Mean nearest-neighbour distance, surface energy and ionisation energy of films that contain tellurium

19 films that contain tellurium. Columns: mean nearest-neighbour distance, surface energy and ionisation energy. Values calculated with LDA, run in SIESTA 5.4.2.

| crystal | crystal structure | film | mean nearest-neighbour distance (Å) | surface energy (J/m²) | ionisation energy (eV) |
|---|---|---|---|---|---|
| Zn2CdHg3Te6(010) | Cm | 13.4 Å | 2.6701 | 0.3 | 5.23 |
| GaInTeS(100) | Pmn2_1 | 4.1 Å | 2.5743 | 0.3 | 5.36 |
| NiPtTe2(11-20) | R3m | 3.9 Å | 2.4857 | 0.9 | 5.19 |
| CaTe(110) | rock salt | 20.0 Å | 3.0710 | 0.8 | 4.21 |
| ZnHgTeSe(11-20) | P3m1 | 6.4 Å | 2.5238 | 0.3 | 5.49 |
| GeSnTeSe(11-20) | R3m | 8.3 Å | 2.7002 | 0.5 | 4.84 |
| Zn2TeSe(11-20) | R3m | 4.1 Å | 2.4375 | 0.4 | 5.81 |
| MgCdTe2(11-20) | P3m1 | 11.4 Å | 2.7525 | 0.4 | 5.75 |
| ZnHg2Te2Se(100) | Imm2 | 6.6 Å | 2.6158 | 0.4 | 5.26 |
| Pb2TeSe(11-20) | R-3m | 8.9 Å | 2.9136 | 0.5 | 4.94 |
| Ge2TeS(11-20) | R3m | 4.0 Å | 2.5358 | 0.4 | 4.98 |
| Cd2TeSe(11-20) | P3m1 | 8.9 Å | 2.6360 | 0.3 | 5.79 |
| GaInTe5(100) | I-4 | 11.9 Å | 2.6957 | 0.4 | 5.28 |
| MgPbTeSe(11-20) | R3m | 4.3 Å | 2.6772 | 0.4 | 5.22 |
| SnPbTeSe(100) | P4/nmm | 6.6 Å | 2.8197 | 0.6 | 4.41 |
| MgCdTeS(11-20) | R3m | 4.3 Å | 2.4834 | 0.4 | 6.09 |
| ZnTe(110) | zinc blende | 8.7 Å | 2.5864 | 0.5 | 5.35 |
| SnPb2TeSe2(110) | I4/mmm | 9.2 Å | 2.9810 | 0.4 | 4.28 |
| GeTe(11-20) | R3m | 4.2 Å | 2.7725 | 0.4 | 4.63 |

- Where the mean nearest-neighbour distance is larger, the ionisation energy is mostly lower.
- Counterexample: mean nearest-neighbour distance of MgCdTe2(11-20) is larger than that of Ge2TeS(11-20) (2.7525 Å, 2.5358 Å), yet the ionisation energy of MgCdTe2(11-20) is higher (5.75 eV, 4.98 eV).
- Another exception: the mean nearest-neighbour distance of Cd2TeSe(11-20) is larger than that of NiPtTe2(11-20) (2.6360 Å vs. 2.4857 Å), yet the ionisation energy of Cd2TeSe(11-20) is higher (5.79 eV vs. 5.19 eV).
- Mean ionisation energy: 4.51 eV for the 3 crystals that contain tin, 5.29 eV for the others.